Using PBE in VASP 6.6.1, we calculated the maximum atomic spin moment and surface energy of 8 films with (10-10) faces, and the results are listed below.

```
crystal,crystal structure,film,max. spin moment of an atom (μB),surface energy (J/m²)
TiFeS2(10-10),P-3m1,8.7 Å,2.59,0.61
CrTe(10-10),NiAs type,14.3 Å,3.71,0.42
FeGe(10-10),P6/mmm,7.2 Å,2.24,1.31
CoF3(10-10),R-3c,4.4 Å,2.97,0.18
TaCo2(10-10),P6_3/mmc,8.3 Å,0.77,2.75
CoRh(10-10),R-3m,6.1 Å,2.00,2.20
FePd(10-10),R-3m,4.7 Å,3.01,1.56
MnNiTe2(10-10),P-3m1,7.0 Å,3.70,0.35
```

Crystals with a larger maximum atomic spin moment tend to have a lower surface energy, though there are exceptions. Exceptions exist. Take CrTe(10-10): its maximum atomic spin moment, 3.71 μB, is larger than that of CoF3(10-10), 2.97 μB. Yet its surface energy, 0.42 J/m², is higher than that of CoF3(10-10), 0.18 J/m². FePd(10-10) also breaks the pattern relative to TiFeS2(10-10). With 3.01 μB, its maximum atomic spin moment is larger than the 2.59 μB of TiFeS2(10-10), while its surface energy is higher, at 1.56 J/m² compared with 0.61 J/m². At the top end of the surface energy range sits TaCo2(10-10) with 2.75 J/m², and at the bottom end sits CoF3(10-10) with 0.18 J/m².